The band gap, maximum atomic orbital moment and maximum atomic spin moment of 6 crystals that contain barium were obtained from r2SCAN+SOC calculations run in VASP, and the results are tabulated here. All crystals were taken in structures that had already been relaxed with HSE06.

```
crystal             band gap (eV)  max. orbital moment of an atom (μB)  max. spin moment of an atom (μB)
Ba2RuBO6 (Fm-3m)              0.3                                 0.03                             1.795
BaCaRuBO6 (F-43m)             0.2                                 0.03                             1.811
BaNaVF6 (P312)                1.1                                 0.03                             1.858
Ba2AlRuO6 (Fm-3m)             0.6                                 0.02                             1.903
BaCaAlRuO6 (F-43m)            0.5                                 0.02                             1.931
Ba2ScRuO6 (Fm-3m)             0.6                                 0.02                             1.984
```

The largest maximum atomic spin moment in the table, 1.984 μB, was found for Ba2ScRuO6. The smallest, 1.795 μB, was found for Ba2RuBO6. Crystals with a larger maximum atomic spin moment mostly had a smaller maximum atomic orbital moment. These calculations did not establish that all of the crystals can be made. Some of them have been described only on paper.